**Net spin moment per atom and density of states near the Fermi level of crystals that contain iron**

We calculate the net spin moment per atom and density of states near the Fermi level of 21 crystals that contain iron. We use PW91 and run the calculations in FLEUR. The table below shows the results. Before these calculations we relax all structures with PBEsol.

```
crystal              net moment per atom (μB)  DOS within 0.2 eV of the Fermi level (states/eV per atom)
FeGe (P6_3/mmc)                         0.923                                                       1.07
MnFe2Co (Immm)                          1.933                                                       0.95
Fe2CoRh (Cmmm)                          2.090                                                       0.93
FeCoB (Ima2)                            0.958                                                       0.72
MnFeGe (P6_3/mmc)                       1.491                                                       0.76
MnFeNi5Pd (P4/mmm)                      1.198                                                       0.73
FeNi3 (I4/mmm)                          1.125                                                       0.97
FeCo2 (P-3m1)                           1.849                                                       1.06
Fe2Ni3Pt3 (P4mm)                        1.129                                                       0.88
Fe2CoNi4Pt (Pmmm)                       1.282                                                       0.62
Fe2PdPt (Pmmm)                          1.614                                                       0.63
FeCoNi6 (P4/mmm)                        1.042                                                       1.26
Fe3Ni (Cu3Au type)                      1.456                                                       1.38
FeCo2Au4 (R-3m)                         0.911                                                       1.03
HfFe2 (cubic Laves)                     0.989                                                       0.82
Fe6CoPt (Amm2)                          2.255                                                       0.63
Fe3Ge (P6_3/mmc)                        1.545                                                       0.66
MnFe3 (P4/mmm)                          1.774                                                       1.00
Fe4CoNi3 (I4/mmm)                       1.635                                                       0.88
MnAl2FeSn2 (P-4m2)                      0.372                                                       0.68
FeCo (Cmme)                             2.085                                                       1.08
```

MnAl2FeSn2 shows the smallest net spin moment per atom, 0.372 μB. Fe6CoPt shows the largest, 2.255 μB. The density of states near the Fermi level neither rises nor falls in any clear way with the net spin moment per atom here.